## Computed change in volume per atom and distance to the site's neighbours for point defects in crystals that contain chlorine

The table lists the change in volume per atom and distance to the site's neighbours of 17 point defects in crystals that contain chlorine. All values were calculated with SevenNet-l3i5+D3(BJ) in SevenNet.

```
crystal    crystal structure                                           defect  change in volume (%)  mean distance to neighbours (Å)
Zn2NCl                  P3m1  11.1% C, +2% biaxial strain in the (0001) plane                  0.89                            2.080
YClO                  P4/nmm                        N-doped, cell of 24 atoms                  0.85                            2.240
Y4AsClO4                P2/m                                            25% N                  1.43                            2.270
LiBiCl6                  R-3                       Ni-doped, cell of 32 atoms                 -1.86                            2.352
LiAg3Cl4               P-43m                                         16.7% Mg                  0.93                            2.383
BeCl2                   Ibam                                            5% Te                  4.34                            2.385
HfNCl                   R-3m  25% O, +1.6% biaxial strain in the (0001) plane                 -4.56                            2.419
MgZnCl4                 C2/m                                           25% Ga                  1.58                            2.451
HfTiCl8                   P2                       Se-doped, cell of 30 atoms                 -0.47                            2.535
MgCl2              CdI2 type                       Au-doped, cell of 27 atoms                  1.41                            2.607
ZnCl2               P4_2/nmc                       Sb-doped, cell of 24 atoms                  4.36                            2.663
Cd2PCl                  P3m1                                         8.33% Bi                  2.75                            2.671
Li6BrCl5                P2/m                       Te-doped, cell of 24 atoms                  6.13                            2.714
CaCl2                   R-3m                       Br-doped, cell of 48 atoms                  0.66                            2.887
Ca2H2BrCl               P4mm                       Se-doped, cell of 24 atoms                 -1.01                            2.929
K2NaCl3                P-3m1                       Ba-doped, cell of 24 atoms                  0.45                            3.059
CsRbCl2               P4/mmm                        I-doped, cell of 32 atoms                  2.77                            3.581
```

Te-doped Li6BrCl5 has the largest change in volume per atom in the table, at 6.13 %. HfNCl with 25% O has the smallest change in volume per atom, at -4.56 %. The distance to the site's neighbours and the change in volume per atom show no clear relation in this table. HfNCl with 25% O and MgZnCl4 with 25% Ga have nearly the same distance to the site's neighbours (2.419 Å and 2.451 Å) but clearly different change in volume per atom (-4.56 % and 1.58 %).